## Crystals that contain tellurium: formation energies

This table holds formation energies of 8 crystals that contain tellurium. None of it is measured. I calculated everything with r2SCAN+rVV10 in VASP. The mean atomic mass is not computed. I derived it from the formula.

| crystal | structure | mean atomic mass (u) | formation energy (eV/atom) |
|---|---|---|---|
| Ga3GeBiTe7 | P3m1 | 115.33 | −0.18 |
| Bi4Te3S3 | C2/m | 131.49 | −0.32 |
| In4Sb2Te8S | C2/m | 117.04 | −0.33 |
| Pt3Te2Se2S2 | P3m1 | 118.06 | −0.40 |
| ScGe2BiTe5 | R3m | 115.24 | −0.46 |
| ZrMoTeSe3 | P3m1 | 91.95 | −0.84 |
| Ti4Te3Se3S2 | P3m1 | 72.94 | −1.06 |
| CrTeO6 | P4mm | 34.45 | −1.10 |

Of all entries, Ga3GeBiTe7 has the highest formation energy (−0.18 eV/atom) and CrTeO6 the lowest (−1.10 eV/atom). Where the mean atomic mass is higher, the formation energy is mostly higher as well.

One exception: Pt3Te2Se2S2 has a higher mean atomic mass than Ga3GeBiTe7, 118.06 u against 115.33 u, but its formation energy is lower, −0.40 eV/atom against −0.18 eV/atom. Crystals that contain bismuth (3 of them) show a mean formation energy of −0.32 eV/atom. The others show −0.75 eV/atom.